Computed volume per atom, density and band gap for crystals of space group Cmce

The table lists the volume per atom, density and band gap of 6 crystals of space group Cmce, calculated with rev-vdW-DF2 in Quantum ESPRESSO. Mean atomic mass is included as a quantity fixed by the formula, independent of the calculations.

<table>
<tr><th>crystal</th><th>volume per atom (Å³)</th><th>density (g/cm³)</th><th>band gap (eV)</th><th>mean atomic mass (u)</th></tr>
<tr><td>I</td><td>40.956</td><td>5.1</td><td>0.82</td><td>126.90</td></tr>
<tr><td>PbBr2</td><td>36.216</td><td>5.6</td><td>2.37</td><td>122.34</td></tr>
<tr><td>PbCl2</td><td>31.677</td><td>4.9</td><td>2.75</td><td>92.70</td></tr>
<tr><td>Br</td><td>30.756</td><td>4.3</td><td>1.21</td><td>79.90</td></tr>
<tr><td>Se2C</td><td>28.171</td><td>3.3</td><td>1.83</td><td>56.65</td></tr>
<tr><td>Cl</td><td>25.817</td><td>2.3</td><td>2.08</td><td>35.45</td></tr>
</table>

Of all entries, the band gap is largest for PbCl2, at 2.75 eV, and smallest for I, at 0.82 eV. No clear relation between band gap and mean atomic mass is evident in this table.